The table below holds the volume per atom, bulk modulus and transverse speed of sound for 11 crystals of three elements. All values are computed with PBEsol in Quantum ESPRESSO 7.5.

| crystal | volume per atom (Å³) | bulk modulus (GPa) | transverse speed of sound (km/s) |
|---|---|---|---|
| RbAgBr2 (P4/mmm) | 30.735 | 24.72 | 1.4 |
| Cd2HgTe3 (P3m1) | 34.511 | 41.55 | 1.4 |
| CdHgS2 (P-4m2) | 25.131 | 61.07 | 1.6 |
| Pb2SeS (P-3m1) | 26.947 | 56.67 | 2.0 |
| ScAlPd2 (Heusler) | 15.637 | 146.83 | 2.4 |
| CsLi3F4 (Pm-3m) | 16.429 | 37.24 | 2.4 |
| Ga4SbN3 (P-43m) | 14.977 | 119.93 | 2.6 |
| YAlN2 (P-4m2) | 13.881 | 146.12 | 3.0 |
| Sr4S3O (Pm-3m) | 24.565 | 57.64 | 3.1 |
| AlInO3 (cubic perovskite) | 9.943 | 196.35 | 3.8 |
| ScPO4 (Cmmm) | 9.531 | 227.11 | 5.6 |

- In this table Cd2HgTe3 reaches the largest volume per atom, 34.511 Å³, while ScPO4 has the smallest volume per atom, 9.531 Å³.
- The volume per atom and the transverse speed of sound tend to run against each other: where the volume per atom is larger, the transverse speed of sound is mostly lower.
- Against this tendency, the transverse speed of sound of Sr4S3O (3.1 km/s) is higher than that of ScAlPd2 (2.4 km/s), although Sr4S3O has a larger volume per atom (24.565 Å³ against 15.637 Å³).
- For the 3 crystals that contain aluminium, the volume per atom averages 13.154 Å³, against 22.853 Å³ for the remaining ones.